Below are the calculated work function and density of states near the Fermi level of 12 films that contain tungsten. All values were obtained with LDA in VASP 6.6.1. Prior to these calculations, the structures were relaxed with PBEsol.

| crystal | crystal structure | film | work function (eV) | DOS within 0.2 eV of the Fermi level (states/eV per atom) |
|---|---|---|---|---|
| TiW2Si2Ge(001) | – | 12 Å, Ti at the surface | 3.57 | 0.727 |
| Nb2W(001) | – | 10 Å, Nb at the surface | 4.10 | 1.324 |
| HfWO4(101) | P4/mmm | 8.6 Å | 4.17 | 0.541 |
| Ti2WGe6(001) | C222 | 20.1 Å | 4.20 | 0.529 |
| ReW4(0001) | R-3m | 13.6 Å | 4.27 | 0.558 |
| Nb4WO5(110) | – | 10 Å, W at the surface | 4.41 | 0.637 |
| TaWMo(100) | I4mm | 9.5 Å | 4.47 | 0.957 |
| WMoSi3Ge(010) | Amm2 | 9.1 Å | 4.57 | 0.485 |
| NbWSi(001) | – | 10 Å, Si at the surface | 4.74 | 0.638 |
| CoW2B2(100) | Immm | 7.9 Å | 4.99 | 0.637 |
| WP2(010) | Cmc2_1 | 22.3 Å | 5.12 | 0.290 |
| NiPtW(100) | Imm2 | 4.1 Å | 5.17 | 1.087 |

In these data, the work function gives no clear indication of the density of states near the Fermi level. The density of states near the Fermi level ranges from 0.290 states/eV per atom for WP2(010) to 1.324 states/eV per atom for Nb2W(001).